**Calculated minimum direct gap and effective hole mass of crystals that contain oxygen**

Listed here are minimum direct gap and effective hole mass for 7 crystals that contain oxygen. They were obtained from calculations with Quantum ESPRESSO 7.5 at the PBEsol level.

| crystal | structure | minimum direct gap (eV) | hole mass (mₑ) |
|---|---|---|---|
| VAgSeO5 | Pbcm | 0.43 | 3.202 |
| NbInO4 | C2/m | 3.82 | 2.712 |
| TaAlO4 | C2/m | 4.44 | 2.687 |
| YGaO3 | R3c | 3.96 | 2.405 |
| Ti2SiSnO8 | Pmmm | 1.33 | 1.879 |
| Cs3TaNb2O9 | P4mm | 2.58 | 1.600 |
| HfCdAs2O8 | I-4m2 | 3.17 | 1.026 |

The minimum direct gap ranges from 0.43 eV for VAgSeO5 to 4.44 eV for TaAlO4. In these data the effective hole mass is not a useful indicator of the minimum direct gap.

Whether each of these crystals can be synthesised is not shown by calculations of this kind, and some are known only on paper.